**Densities of states near the Fermi level for a set of crystals of space group P4/mmm**

For 7 crystals of space group P4/mmm, the densities of states near the Fermi level were calculated with LDA in SIESTA, and the results are collected in the table. All structures used here had previously been relaxed with r2SCAN. Mean atomic masses are given for reference. They follow from the chemical formulas and are not results of the calculations.

<table>
<tr><th>crystal</th><th>DOS within 0.2 eV of the Fermi level (states/eV per atom)</th><th>mean atomic mass (u)</th></tr>
<tr><td>GaPt6Bi</td><td>0.504</td><td>181</td></tr>
<tr><td>GaPt6Sb</td><td>0.416</td><td>170</td></tr>
<tr><td>GaPt6As</td><td>0.700</td><td>164</td></tr>
<tr><td>NbCu6Mo</td><td>0.440</td><td>71</td></tr>
<tr><td>TiAlRu2</td><td>0.639</td><td>69</td></tr>
<tr><td>CoNi6Pd</td><td>1.423</td><td>65</td></tr>
<tr><td>Sr2ZrNbO6</td><td>0.213</td><td>46</td></tr>
</table>

The density of states near the Fermi level ranges from 0.213 states/eV per atom for Sr2ZrNbO6 to 1.423 states/eV per atom for CoNi6Pd. Knowing the density of states near the Fermi level of a crystal in this table says little about its mean atomic mass. The series GaPt6As 0.700 states/eV per atom, GaPt6Sb 0.416 states/eV per atom, GaPt6Bi 0.504 states/eV per atom differs only in one element, taken from successive rows of the same group. The density of states near the Fermi level does not follow a steady trend along it.